**Crystals that contain nickel and their density and volume per atom**

This page gathers density and volume per atom for 10 crystals that contain nickel. None of these numbers are measured. They come from PBEsol+D3 calculations run in GPAW. Unlike the other columns, the mean atomic mass is taken from the formula and not from the calculations.

```
crystal             density (g/cm³)  mean atomic mass (u)  volume per atom (Å³)
NiO (rock salt)                 7.1                    37                   8.8
Ni3Si (Cu3Au type)              8.3                    51                  10.2
Ni3Ge (Cu3Au type)              9.6                    62                  10.7
AlNi3 (Fm-3m)                   7.8                    51                  10.8
AlNi (CsCl type)                6.2                    43                  11.5
Ni3Pt (Cu3Au type)             13.4                    93                  11.5
AlNi (P4/mmm)                   6.2                    43                  11.5
TiNi (CsCl type)                6.9                    53                  12.8
NiSi2 (fluorite)                4.9                    38                  12.9
NiPt3 (Cu3Au type)             19.5                   161                  13.7
```

If you compare pairs of crystals, the one with the higher density mostly also has the higher mean atomic mass. An example that breaks the pattern: NiO (density 7.1 g/cm³, mean atomic mass 37 u) and AlNi (CsCl type) (density 6.2 g/cm³, mean atomic mass 43 u). Although the density of NiO is higher, its mean atomic mass is lower. For AlNi (CsCl type) the larger volume per atom decides the comparison. At 11.5 Å³ against 8.8 Å³ for NiO, it ends up less dense than NiO despite its heavier atoms. The density ranges from 4.9 g/cm³ for NiSi2 up to 19.5 g/cm³ for NiPt3.